Crystals of the Cu3Au type, computed density and volume per atom

Calculated values of density and volume per atom for 11 crystals of the Cu3Au type follow. Method: PBE. Program: the unnamed code. Mean atomic mass is taken from the formula, not from the calculations.

```
crystal  mean atomic mass (u)  density (g/cm³)  volume per atom (Å³)
KCo3                    53.97              5.7                 15.73
CuO3                    27.89              4.9                  9.52
YHf3                   156.09             10.7                 24.20
Cs3Si                  106.70              3.4                 52.70
HgGe3                  104.62              8.3                 21.01
Co3F                    48.95              6.9                 11.76
Li3H                     5.46              0.6                 14.72
Ga3Cl                   61.15              4.6                 22.31
Mg3O                    22.23              2.1                 17.49
RhSi3                   46.79              5.5                 14.10
Re3Bi                  191.90             18.5                 17.20
```

In most cases, the mean atomic mass is higher where the density is higher. Co3F runs against this: its density is higher than that of Cs3Si (6.9 g/cm³ against 3.4 g/cm³), yet its mean atomic mass is lower (48.95 u against 106.70 u). Why Cs3Si is less dense than Co3F despite heavier atoms: they take up more room (52.70 Å³ per atom against 11.76 Å³). Re3Bi has the highest density in the table (18.5 g/cm³), and Li3H has the lowest density (0.6 g/cm³).